The workflow computed layer spacing and electron affinity for 7 sheets that contain lead. It used rev-vdW-DF2 as the method and Quantum ESPRESSO as the program. The results are collected in the following table.

\begin{tabular}{lrrr}
\hline
crystal & form & layer spacing (Å) & electron affinity (eV) \\
\hline
SnPbBr4 & 2 layers & 6.40 & 4.493 \\
PbPTe3 & 2 layers & 7.17 & 4.353 \\
PbBi2Te4 & parallel, Te over Te & 15.28 & 4.557 \\
BaSn2PbF8 & 2 layers & 6.94 & 2.160 \\
PbSe & 4 layers & 6.02 & 3.732 \\
PbCl2 & parallel, Cl over Cl & 6.72 & 4.572 \\
PbBr2 & parallel, Br over a deeper Br & 6.35 & 4.492 \\
\hline
\end{tabular}

For PbCl2, the electron affinity is 4.572 eV. No other crystal in the table reaches this value. At the other end, BaSn2PbF8 has the smallest electron affinity, 2.160 eV. No clear tendency links the electron affinity to the layer spacing in these data. Compare PbBi2Te4 with PbCl2. Their electron affinity values, 4.557 eV and 4.572 eV, are nearly the same. Their layer spacing values, 15.28 Å and 6.72 Å, are clearly different.